Lattice parameter b and formation energy of selected crystals of space group F222

Below, 10 crystals of space group F222 with their lattice parameter b and formation energy, each value calculated at the PBEsol level in SIESTA 5.4.2.

| crystal | b (Å) | formation energy (eV/atom) |
|---|---|---|
| VNiSi2Ge2 | 7.87 | −0.052 |
| TiNiSi2Ge2 | 7.99 | −0.176 |
| HfNiSi2Ge2 | 8.09 | −0.125 |
| ScNbGa4 | 8.16 | −0.274 |
| ScNbSi4 | 8.39 | −0.599 |
| ScVGe4 | 8.61 | −0.359 |
| ZrVGe4 | 8.65 | −0.374 |
| LuVGe4 | 8.73 | −0.291 |
| ScNbGe4 | 8.75 | −0.491 |
| ScNbSn4 | 9.45 | −0.337 |

There is an inverse tendency between formation energy and lattice parameter b. Where the formation energy is higher, the lattice parameter b is mostly smaller. ScNbSn4 goes against this: its formation energy is higher than that of ScNbSi4 (−0.337 eV/atom against −0.599 eV/atom), yet its lattice parameter b is larger (9.45 Å against 8.39 Å).